**Computed net spin moment per atom, band gap on the k-point mesh and volume per atom: crystals of three elements**

For 13 crystals of three elements, the net spin moment per atom, band gap on the k-point mesh and volume per atom were calculated with PBE+U. The calculations were run in VASP 6.6.1, and the results are collected in the table. Gaps under 0.1 eV are given as zero. The mean atomic mass column is obtained from the formula alone, not from the calculations.

```json
[
  {"crystal": "Ca4Cr2O7 (Cmce)", "net moment per atom (μB)": 0.00, "gap on the k-point mesh (eV)": 1.68, "volume per atom (Å³)": 13.0, "mean atomic mass (u)": 28.9},
  {"crystal": "CoAg3O3 (P4_2/mnm)", "net moment per atom (μB)": 0.00, "gap on the k-point mesh (eV)": 0.00, "volume per atom (Å³)": 14.7, "mean atomic mass (u)": 61.5},
  {"crystal": "Gd2Mn2O7 (Fd-3m)", "net moment per atom (μB)": 1.82, "gap on the k-point mesh (eV)": 0.81, "volume per atom (Å³)": 11.8, "mean atomic mass (u)": 48.8},
  {"crystal": "Rb2EuZn7 (Cmcm)", "net moment per atom (μB)": 0.00, "gap on the k-point mesh (eV)": 0.00, "volume per atom (Å³)": 27.4, "mean atomic mass (u)": 78.1},
  {"crystal": "Gd2In5Au3 (P-4m2)", "net moment per atom (μB)": 0.00, "gap on the k-point mesh (eV)": 0.00, "volume per atom (Å³)": 24.9, "mean atomic mass (u)": 148.0},
  {"crystal": "EuAl8Ir4 (I4/mmm)", "net moment per atom (μB)": 0.54, "gap on the k-point mesh (eV)": 0.00, "volume per atom (Å³)": 16.2, "mean atomic mass (u)": 87.4},
  {"crystal": "CrFeF5 (P-1)", "net moment per atom (μB)": 0.00, "gap on the k-point mesh (eV)": 2.74, "volume per atom (Å³)": 13.6, "mean atomic mass (u)": 29.0},
  {"crystal": "Ni2MoO6 (P4_2/mnm)", "net moment per atom (μB)": 0.22, "gap on the k-point mesh (eV)": 0.00, "volume per atom (Å³)": 10.5, "mean atomic mass (u)": 34.4},
  {"crystal": "Na3CrF7 (Cm)", "net moment per atom (μB)": 0.18, "gap on the k-point mesh (eV)": 2.32, "volume per atom (Å³)": 13.2, "mean atomic mass (u)": 23.1},
  {"crystal": "EuCu9Si4 (I4/mcm)", "net moment per atom (μB)": 0.50, "gap on the k-point mesh (eV)": 0.00, "volume per atom (Å³)": 13.8, "mean atomic mass (u)": 59.7},
  {"crystal": "FeCuF4 (Pbcn)", "net moment per atom (μB)": 0.00, "gap on the k-point mesh (eV)": 0.27, "volume per atom (Å³)": 12.3, "mean atomic mass (u)": 32.6},
  {"crystal": "Eu3Fe2O5 (C2/m)", "net moment per atom (μB)": 0.00, "gap on the k-point mesh (eV)": 0.29, "volume per atom (Å³)": 14.9, "mean atomic mass (u)": 64.8},
  {"crystal": "Mn2Se3O8 (C2/c)", "net moment per atom (μB)": 0.00, "gap on the k-point mesh (eV)": 2.99, "volume per atom (Å³)": 16.7, "mean atomic mass (u)": 36.5}
]
```

Among the listed crystals, 3 contain chromium. Their mean band gap on the k-point mesh is 2.25 eV, against 0.44 eV for the others. In general, the band gap on the k-point mesh is smaller where the mean atomic mass is higher. An exception is found for Eu3Fe2O5 and Ni2MoO6: the mean atomic mass of Eu3Fe2O5 is higher (64.8 u against 34.4 u), yet its band gap on the k-point mesh is larger (0.29 eV against 0.00 eV).